Progress table: Young's modulus, elastic constant C44 and elastic constant C12 of crystals that contain lanthanum

The table below lists the Young's modulus, elastic constant C44 and elastic constant C12 I have calculated so far for 9 crystals that contain lanthanum, using SevenNet-0 in SevenNet 0.13.0. Mean atomic masses follow from the formulas alone. They are not output of the calculations.

```
crystal                    Young's modulus (GPa)  C44 (GPa)  mean atomic mass (u)  C12 (GPa)
LaLuAl2O6 (P4/mmm)                         275.8      108.6                    46        136
La2ScTiO6 (P4/mmm)                         141.9       45.6                    47        133
LaGa2BiO6 (P-3m1)                          108.5       80.7                    58        123
La2HfPbO6 (R-3)                             98.0       31.0                    76        100
NaLaHf2O6 (P4/mmm)                         206.2       61.5                    61         75
LaFeS3 (cubic perovskite)                   55.9       18.1                    58         68
La4InGe4Sn (P4/m)                           46.1       24.4                   108         50
LaErAsP (R3m)                               90.8       44.8                   103         47
La6MgInC2 (P4/mmm)                          52.0       15.6                   100         39
```

Of the crystals in the table, LaLuAl2O6 has the highest elastic constant C44 (108.6 GPa) and La6MgInC2 the lowest elastic constant C44 (15.6 GPa). On the whole, a higher Young's modulus is mostly found in the crystals whose elastic constant C44 is higher. The trend fails for LaGa2BiO6 and La2ScTiO6. LaGa2BiO6 leads in elastic constant C44, 80.7 GPa to 45.6 GPa, and yet its Young's modulus of 108.5 GPa is lower than the 141.9 GPa of La2ScTiO6. The mean elastic constant C44 differs between the two groups, at 65.5 GPa for the 5 crystals that contain oxygen and 25.7 GPa for all others.